Calculated Fermi velocities of crystals that contain carbon

The table lists Fermi velocities for 9 crystals that contain carbon, calculated with PBEsol+SOC in VASP. All crystal structures had first been relaxed with PBEsol. The column of mean atomic mass follows directly from each formula.

| crystal | structure | mean Fermi velocity (×10⁵ m/s) | mean atomic mass (u) |
|---|---|---|---|
| TiGeSnC | P3m1 | 2.7 | 62.8 |
| GeSn2C | P-4m2 | 3.6 | 80.5 |
| HfGeSnC | P3m1 | 3.7 | 95.5 |
| TiVC2 | R-3m | 4.2 | 30.7 |
| TaGeSnC | P3m1 | 4.4 | 96.1 |
| Si2GeC | P-4m2 | 5.2 | 35.2 |
| GeSnPbC | P3m1 | 6.6 | 102.6 |
| TiTaC2 | R-3m | 6.7 | 63.2 |
| NbC | rock salt | 8.1 | 52.5 |

In this table, mean atomic mass and Fermi velocity show no clear relation. The highest Fermi velocity belongs to NbC (8.1 ×10⁵ m/s), the lowest to TiGeSnC (2.7 ×10⁵ m/s). With almost equal mean atomic masses, 62.8 u and 63.2 u, TiGeSnC and TiTaC2 still differ clearly in Fermi velocity: 2.7 ×10⁵ m/s against 6.7 ×10⁵ m/s.